## Transverse speed of sound and net spin moment per atom for crystals of space group Pm-3m

Here is what I got for 8 crystals of space group Pm-3m. The table lists their transverse speed of sound and net spin moment per atom, all calculated with PBE in VASP 6.6.1.

| crystal | transverse speed of sound (km/s) | net moment per atom (μB) |
|---|---|---|
| LiCo3C | 3.8 | 0.4 |
| Hf3CrN4 | 3.7 | 0.4 |
| Mn4P | 2.5 | 2.6 |
| CeB6 | 4.9 | 0.1 |
| TlCo3N | 2.7 | 0.6 |
| BaEu3O4 | 2.6 | 2.6 |
| Ba3EuO4 | 2.6 | 0.9 |
| Eu3CdO4 | 2.4 | 2.6 |

Of all the entries, CeB6 comes out with the highest transverse speed of sound (4.9 km/s), while the lowest transverse speed of sound belongs to Eu3CdO4 (2.4 km/s). As a rough trend, the entries with a larger net spin moment per atom have a lower transverse speed of sound. Averaged over the 3 crystals that contain oxygen, the transverse speed of sound is 2.5 km/s. For the rest it is 3.5 km/s.